**Computed formation energy and volume per atom for crystals that contain arsenic**

Below are calculated formation energy and volume per atom for 18 crystals that contain arsenic. The values come from PBEsol calculations run in the unnamed plane-wave code.

```
crystal              formation energy (eV/atom)  volume per atom (Å³)
AlSbAsN (P3m1)                             0.38                20.308
In4BSb3As2 (R3m)                           0.12                28.596
Si3As4 (Fd-3m)                             0.12                19.668
B2AsN (P3m1)                               0.09                 9.621
AlSb2As3 (P3m1)                            0.06                29.174
Ga2In2Bi2SbAs (R3m)                        0.03                31.709
AlIn4Sb3As2 (R3m)                         -0.11                30.896
In6SbAs2P3 (P31m)                         -0.15                27.713
GaIn3As4 (Cm)                             -0.21                26.754
B2AsP (Cm)                                -0.22                12.504
AlGa3SbAs2P (Pm)                          -0.29                23.390
CaCdAsH (P4/mmm)                          -0.31                19.406
AlInAsP (Pm)                              -0.34                23.988
Zn6As3BrCl2 (P31m)                        -0.36                23.907
Ca2Al3As3 (P4mm)                          -0.45                19.985
CaZrAsBr (Pmmm)                           -0.96                22.396
LaCrAsS (P4/nmm)                          -1.01                21.807
Ba2MgAs2 (Cmc2_1)                         -1.06                31.550
```

Of all entries, the volume per atom is largest for Ga2In2Bi2SbAs, at 31.709 Å³, and smallest for B2AsN, at 9.621 Å³. Formation energy and volume per atom show no consistent trend with respect to each other here. The mean volume per atom is 16.907 Å³ for the 3 crystals that contain boron and 24.843 Å³ for all others. Synthesisability is outside the scope of these calculations, and some entries are hypothetical.